Minimum optical phonon frequency and volume per atom of crystals of four elements

The table below lists the minimum optical phonon frequency and volume per atom of 11 crystals of four elements, as calculated with SevenNet-0 in SevenNet 0.13.0.

```
crystal      structure  min. optical phonon at Γ (cm⁻¹)  volume per atom (Å³)
Sc2AlGa2N5         R3m                            81.02                10.086
GaIn2As2P         Imm2                            55.47                26.306
Mn3Ni2PtSb3       P3m1                            41.80                18.325
Zn6SeSO4         P-3m1                            34.76                12.290
LaIn2SiGe         I4mm                            31.25                24.704
InAg7AuSn           Pm                            28.22                19.487
CaLi4CdSn2        R-3m                           -31.51                20.545
In2NiCu2Ag       P-6m2                           -61.92                16.156
HfSnPb2O6         P4/m                           -73.43                14.090
SrTiAl2O6        I-42m                          -252.07                10.212
TiGe2SnO6        Fm-3m                          -285.00                12.525
```

Within this set, the largest volume per atom belongs to GaIn2As2P (26.306 Å³), while the smallest volume per atom is found for Sc2AlGa2N5 (10.086 Å³). Within this set of crystals, the volume per atom does not appear to depend on the minimum optical phonon frequency in any systematic way. The 4 crystals that contain indium have a mean volume per atom of 21.663 Å³, compared with 14.010 Å³ for the remainder.

In the phonon frequencies tabulated here, a negative entry denotes an imaginary frequency, which indicates that the structure is not stable in this form.